Computed degrees of spin polarisation near the Fermi level for crystals that contain aluminium

Calculated values of the degrees of spin polarisation near the Fermi level for 15 crystals that contain aluminium are summarized below. The calculations used LDA as implemented in VASP 6.6.1. The mean atomic mass in the table is not a result of the calculations but follows directly from the formula.

```
crystal             degree of spin polarisation (%)  mean atomic mass (u)
TiAlCo2 (P4/mmm)                                4.3                  48.2
La2AlRuS6 (P4/mmm)                             12.3                  59.8
TaAlCo6 (P4/mmm)                               23.4                  70.2
Al2Co3Ir3 (P-6m2)                              26.5                 100.9
MnAl2Ni (P4/mmm)                               37.4                  41.9
VAlFeCo (F-43m)                                45.6                  48.2
MnCrAl2 (Heusler)                              47.2                  40.2
Mn2Al2SiPb (P4mm)                              60.1                  66.5
Al2Co3Ni3 (P-6m2)                              61.4                  50.9
Mn2Al2GePb (P4mm)                              66.9                  73.9
La2AlFeO6 (P4/mmm)                             77.8                  45.7
Er2Al3Cu (R-3m)                                86.7                  79.8
SmAlGe (I4_1md)                                90.6                  83.3
LaScTiAlO6 (R3)                                96.5                  35.5
La2AlFeO6 (Fm-3m)                              99.9                  45.7
```

The degree of spin polarisation near the Fermi level does not follow the mean atomic mass in any evident way here. Of all entries, La2AlFeO6 (Fm-3m) shows the highest degree of spin polarisation near the Fermi level and TiAlCo2 the lowest, at 99.9 % and 4.3 % respectively.